## The volume per atom and density of crystals of two elements

My calculations with PBE in the unnamed code gave the volume per atom and density of the 8 crystals of two elements shown in the table. I did not calculate the mean atomic mass, since it can be worked out from the chemical formula alone.

| crystal | structure | volume per atom (Å³) | density (g/cm³) | mean atomic mass (u) |
|---|---|---|---|---|
| PtS2 | fluorite | 17.7 | 8.1 | 86.4 |
| Si3Se2 | P-4m2 | 27.8 | 2.9 | 48.4 |
| ZrV | R-3m | 18.6 | 6.4 | 71.1 |
| MgTe | zinc blende | 34.5 | 3.7 | 76.0 |
| Sc4As3 | I-43d | 19.5 | 4.9 | 57.8 |
| Zr3S2 | Immm | 18.6 | 6.0 | 67.6 |
| SiTe3 | Cu3Au type | 26.1 | 6.5 | 102.7 |
| Sn3Cl | P6_3/mmc | 27.1 | 6.0 | 97.9 |

When I compared the density with the volume per atom, a higher density was most of the time linked to a smaller volume per atom. I noticed at least one case that does not fit. With 6.5 g/cm³, the density of SiTe3 is higher than the 6.0 g/cm³ of Zr3S2, but the volume per atom of SiTe3 is larger, at 26.1 Å³ against 18.6 Å³. At first it seemed odd to me that SiTe3 is denser than Zr3S2 while having the larger volume per atom. The explanation is that the atoms in SiTe3 weigh 102.7 u on average, against 67.6 u for Zr3S2, and density is mean atomic mass divided by volume per atom.